Using LDA in VASP, we computed the density of states near the Fermi level and surface energy of 9 films that contain platinum. The table summarizes what came out.

```json
[
  {"crystal": "ZnPt3(111)", "crystal structure": "Cu3Au type", "film": "8.9 Å", "DOS within 0.2 eV of the Fermi level (states/eV per atom)": 0.9, "surface energy (J/m²)": 1.83},
  {"crystal": "NiPtSi2(010)", "crystal structure": "Pmc2_1", "film": "17.2 Å", "DOS within 0.2 eV of the Fermi level (states/eV per atom)": 0.4, "surface energy (J/m²)": 2.44},
  {"crystal": "NiPtGe2(010)", "crystal structure": "Pmc2_1", "film": "11.9 Å", "DOS within 0.2 eV of the Fermi level (states/eV per atom)": 0.5, "surface energy (J/m²)": 2.05},
  {"crystal": "PdPtSi2(100)", "crystal structure": "Pmn2_1", "film": "3.5 Å", "DOS within 0.2 eV of the Fermi level (states/eV per atom)": 0.6, "surface energy (J/m²)": 1.51},
  {"crystal": "Pd2Pt4Ge3(010)", "crystal structure": "Amm2", "film": "17.4 Å", "DOS within 0.2 eV of the Fermi level (states/eV per atom)": 0.3, "surface energy (J/m²)": 1.71},
  {"crystal": "Co3Pd2PtO6(100)", "crystal structure": "C2/m", "film": "6.3 Å", "DOS within 0.2 eV of the Fermi level (states/eV per atom)": 0.7, "surface energy (J/m²)": 2.50},
  {"crystal": "PtTe2(11-20)", "crystal structure": "CdI2 type", "film": "8.1 Å", "DOS within 0.2 eV of the Fermi level (states/eV per atom)": 0.6, "surface energy (J/m²)": 1.01},
  {"crystal": "NiPtSiGe(100)", "crystal structure": "P2_1", "film": "10.8 Å", "DOS within 0.2 eV of the Fermi level (states/eV per atom)": 0.4, "surface energy (J/m²)": 1.96},
  {"crystal": "CuPtSn2(10-10)", "crystal structure": "P-3m1", "film": "7.1 Å", "DOS within 0.2 eV of the Fermi level (states/eV per atom)": 0.4, "surface energy (J/m²)": 1.12}
]
```

Comparing the surface energy column with the density of states near the Fermi level column, we find no clear pattern between the two.